The table lists Debye temperature, Poisson's ratio and minimum optical phonon frequency for 8 crystals of space group Cm, all calculated at the Stillinger-Weber level with LAMMPS 22 Jul 2025.

| crystal | elastic Debye temperature (K) | Poisson's ratio | min. optical phonon at Γ (cm⁻¹) |
|---|---|---|---|
| Zn2CdSe2S | 296.60 | 0.2943 | 93.3 |
| ZnCdHgSe3 | 220.94 | 0.3050 | 68.0 |
| Zn3Cd5S8 | 318.77 | 0.2792 | 60.9 |
| Zn3HgSe4 | 243.26 | 0.3209 | 60.5 |
| ZnHg2SeS2 | 212.20 | 0.3409 | 60.3 |
| ZnCdHgTe3 | 172.86 | 0.3268 | 53.6 |
| Hg5Te3Se2 | 147.55 | 0.3449 | 41.6 |
| Zn5Cd5Te8S2 | 217.82 | 0.3103 | 32.9 |

- At 93.3 cm⁻¹, the minimum optical phonon frequency of Zn2CdSe2S is the highest in the set, while Zn5Cd5Te8S2 sits at the bottom with 32.9 cm⁻¹.
- A higher minimum optical phonon frequency tends to come with a higher Debye temperature in this set.
- ZnCdHgTe3 and Zn5Cd5Te8S2 go against this: ZnCdHgTe3 has the higher minimum optical phonon frequency (53.6 cm⁻¹ against 32.9 cm⁻¹), yet its Debye temperature is lower, 172.86 K against 217.82 K.
- Compare Zn3Cd5S8 and Zn3HgSe4. Their minimum optical phonon frequencies almost match (60.9 cm⁻¹, 60.5 cm⁻¹), while their Debye temperatures differ clearly (318.77 K, 243.26 K).